## Calculated maximum gap near the Fermi level and distance to the site's neighbours for gallium-doped crystals

For 12 gallium-doped crystals, maximum gap near the Fermi level and distance to the site's neighbours were calculated with PBE in the unnamed code. The table sums up what came out.

| crystal | crystal structure | defect | max. gap near the Fermi level (eV) | mean distance to neighbours (Å) |
|---|---|---|---|---|
| ZrPtSn | half-Heusler | Ga-doped, cell of 48 atoms | 0.983 | 2.732 |
| Mg3ZnO4 | P2/m | Ga-doped, cell of 32 atoms | 2.206 | 2.132 |
| SiS2 | – | Ga-doped, sheet, cell of 24 atoms | 3.308 | 2.308 |
| Si3Ge5 | P3m1 | Ga-doped, cell of 72 atoms | 0.273 | 2.435 |
| Mg3Zn2O5 | Immm | Ga-doped, cell of 50 atoms | 2.319 | 2.077 |
| Si3PbC4 | P3m1 | Ga-doped, cell of 32 atoms | 0.390 | 2.019 |
| Pb3TeSeS | P3m1 | Ga-doped, cell of 24 atoms | 0.202 | 2.933 |
| In6AsP5 | C222 | Ga-doped, cell of 24 atoms | 0.298 | 2.453 |
| Si3GeO8 | P2/m | Ga-doped, cell of 48 atoms | 3.381 | 1.948 |
| BeF2 | P3_121 | Ga-doped, cell of 27 atoms | 3.693 | 1.979 |
| YScSi2O7 | C2 | Ga-doped, cell of 33 atoms | 4.622 | 1.841 |
| SiC | P6_3mc | Ga-doped, cell of 32 atoms | 1.952 | 2.007 |

The maximum gap near the Fermi level is largest for Ga-doped YScSi2O7, at 4.622 eV, and smallest for Ga-doped Pb3TeSeS, at 0.202 eV. In most cases a larger maximum gap near the Fermi level goes along with a smaller distance to the site's neighbours.

The trend breaks for Ga-doped SiS2 and Ga-doped Si3PbC4. With 3.308 eV against 0.390 eV, the maximum gap near the Fermi level of Ga-doped SiS2 is larger, while its distance to the site's neighbours of 2.308 Å is larger than the 2.019 Å of Ga-doped Si3PbC4. Ga-doped ZrPtSn and Ga-doped Si3Ge5 do not follow the trend either. The maximum gap near the Fermi level of Ga-doped ZrPtSn is larger (0.983 eV versus 0.273 eV), while its distance to the site's neighbours is larger (2.732 Å versus 2.435 Å for Ga-doped Si3Ge5). Taking the 4 crystals that contain oxygen as one group, their mean maximum gap near the Fermi level is 3.132 eV, while the rest of the table averages 1.387 eV.